We ran SevenNet-0+D3(BJ) calculations in SevenNet for 10 crystals of space group P2_1/c and report their mean nearest-neighbour distance and density in the following table. No calculation was needed for the mean atomic mass, which is given by the formula.

| crystal | mean nearest-neighbour distance (Å) | density (g/cm³) | mean atomic mass (u) |
|---|---|---|---|
| NaCO2 | 1.535 | 2.36 | 16.7 |
| LuScAl2O6 | 1.843 | 5.56 | 37.0 |
| YNbO4 | 2.031 | 5.07 | 41.0 |
| NbNO | 2.023 | 6.24 | 41.0 |
| ZrO2 | 2.106 | 5.72 | 41.1 |
| SrLa2ZrO6 | 2.189 | 5.84 | 55.3 |
| BaLa2ZrO6 | 2.211 | 5.87 | 60.2 |
| TiSnPb2O6 | 2.120 | 8.67 | 67.7 |
| HfSe2 | 2.654 | 8.40 | 112.1 |
| BiBr3 | 2.885 | 5.37 | 112.2 |

As a rule, the mean atomic mass tends to be higher where the mean nearest-neighbour distance is larger. An example that does not fit is SrLa2ZrO6, whose mean nearest-neighbour distance (2.189 Å) is larger than that of TiSnPb2O6 (2.120 Å), although its mean atomic mass (55.3 u) is lower than that of TiSnPb2O6 (67.7 u).